## Calculated mean nearest-neighbour distance, density of states near the Fermi level and density of crystals of space group I4/mmm

The following mean nearest-neighbour distance, density of states near the Fermi level and density of 6 crystals of space group I4/mmm come from calculations I ran in VASP with PBEsol. Unlike the other columns, the mean atomic mass is fixed by the formula.

| crystal | mean nearest-neighbour distance (Å) | mean atomic mass (u) | DOS within 0.2 eV of the Fermi level (states/eV per atom) | density (g/cm³) |
|---|---|---|---|---|
| RbO2 | 1.8054 | 39.2 | 1.84 | 3.5 |
| In2FeF4 | 2.2361 | 51.6 | 0.72 | 5.3 |
| CoSi2 | 2.3199 | 38.4 | 0.35 | 5.4 |
| Ni2IrSi6 | 2.3545 | 53.1 | 0.17 | 6.4 |
| YRh2Si2 | 2.5171 | 70.2 | 0.42 | 7.3 |
| Ba2Fe2Se2Cl2O | 2.6427 | 70.1 | 0.43 | 5.5 |

I see a general tendency for density and mean nearest-neighbour distance to increase together. The tendency does not hold for Ni2IrSi6 and Ba2Fe2Se2Cl2O. Although Ni2IrSi6 has the higher density, 6.4 g/cm³ compared with 5.5 g/cm³, its mean nearest-neighbour distance of 2.3545 Å is smaller than the 2.6427 Å of Ba2Fe2Se2Cl2O. I find the largest value of mean nearest-neighbour distance for Ba2Fe2Se2Cl2O, 2.6427 Å, and the smallest for RbO2, 1.8054 Å.